**Computed elastic constant C13 and shear modulus for a set of crystals of space group P4/mmm**

This table summarises the elastic constant C13 and shear modulus of 11 crystals of space group P4/mmm. Each value comes from a PET-OMat-S calculation run in UPET.

```
crystal	C13 (GPa)	shear modulus (GPa)
PtGeTeSe	22.7	32
In4AuPd	42.5	25
Al6CuPt	64.0	18
Al2Cu	65.2	48
Sr2MnSnO6	69.7	88
Mo2SiN	86.5	44
PdMoSi2	98.7	33
Sc3InN4	112.4	125
Al4Ni3Ru	134.0	89
MnFe4Co2Pt	168.5	72
NbRu	192.6	49
```

Sc3InN4 tops the table for shear modulus with 125 GPa, while Al6CuPt comes last with 18 GPa. The elastic constant C13 and the shear modulus broadly move together: crystals with a higher elastic constant C13 mostly show a higher shear modulus. For NbRu and Sc3InN4 the pattern is reversed: NbRu has the higher elastic constant C13 (192.6 GPa vs 112.4 GPa) but the lower shear modulus (49 GPa vs 125 GPa).